# A survey of band gap, volume per atom and effective electron mass in crystals that contain tin

The table below lists the band gap, volume per atom and effective electron mass of 6 crystals that contain tin, all calculated with PBE in GPAW.

```
crystal	structure	band gap (eV)	volume per atom (Å³)	electron mass (mₑ)
BaSn3Pb2O9	P4/mmm	0.84	14.14	0.212
SiSnC2	P-4m2	1.13	13.18	0.306
CdSnS3	R-3	0.32	22.86	0.067
BaTiSnPbO6	P4_2/mmc	2.73	13.50	0.757
Si3Ge2SnN8	C2	2.06	11.33	0.289
HfSn3F10	Pmmm	2.19	14.05	0.434
```

Of the crystals in the table, BaTiSnPbO6 has the largest band gap, at 2.73 eV, and CdSnS3 the smallest, at 0.32 eV. The effective electron mass and the band gap broadly go together: where the effective electron mass is larger, the band gap is usually larger as well. A counterexample is provided by SiSnC2 and Si3Ge2SnN8. With an effective electron mass of 0.306 mₑ, SiSnC2 lies above Si3Ge2SnN8 at 0.289 mₑ, but its band gap, at 1.13 eV, is smaller than the 2.06 eV found for Si3Ge2SnN8. Not every crystal considered here need be one that can be made. Some exist only on paper, and calculations of this kind cannot settle the question.